Ionisation energy, band gap and electron affinity computed for films with (100) faces

This table contains calculated values of the ionisation energy, band gap and electron affinity for 12 films with (100) faces. The calculations were made with AM05 in SIESTA. Structures relaxed beforehand with PBEsol were used.

| crystal | crystal structure | film | ionisation energy (eV) | band gap (eV) | electron affinity (eV) |
|---|---|---|---|---|---|
| SiGe(100) | C2/m | 12.8 Å, H-capped | 4.4 | 0.9 | 3.490 |
| Ga3In2As5(100) | C2 | 18.5 Å | 4.6 | 1.0 | 3.640 |
| MgGeN2(100) | Pna2_1 | 8.2 Å | 4.6 | 1.4 | 3.199 |
| MgSiN2(100) | Pna2_1 | 5.3 Å | 4.7 | 2.6 | 2.097 |
| NbCrO4(100) | I-4m2 | 7.7 Å | 4.8 | 0.2 | 4.566 |
| GaIn2As3(100) | Imm2 | 6.3 Å | 4.8 | 0.4 | 4.404 |
| Al2GaP2N(100) | Imm2 | 3.6 Å | 5.3 | 1.3 | 3.981 |
| Cd3Te2Se(100) | I-4m2 | 4.5 Å | 5.3 | 2.1 | 3.183 |
| ZnSiN2(100) | Pna2_1 | 7.9 Å | 5.5 | 2.2 | 3.323 |
| MgZn2S3(100) | I-4m2 | 7.7 Å | 6.2 | 3.0 | 3.174 |
| HfO2(100) | Pca2_1 | 5.2 Å | 7.2 | 4.1 | 3.134 |
| HfTiO4(100) | P-42_1m | 4.7 Å | 7.6 | 3.7 | 3.910 |

The largest electron affinity in the table is found for NbCrO4(100) (4.566 eV), the smallest for MgSiN2(100) (2.097 eV). Where the electron affinity is larger, the band gap is usually smaller. HfTiO4(100) does not follow this tendency. Compared with MgGeN2(100), it has the larger electron affinity (3.910 eV against 3.199 eV), but the larger band gap (3.7 eV against 1.4 eV). Despite almost equal values of electron affinity, 3.183 eV for Cd3Te2Se(100) and 3.134 eV for HfO2(100), the band gap is 2.1 eV for the one and 4.1 eV for the other. For the 3 crystals that contain magnesium, the electron affinity averages 2.823 eV. The remaining crystals average 3.737 eV.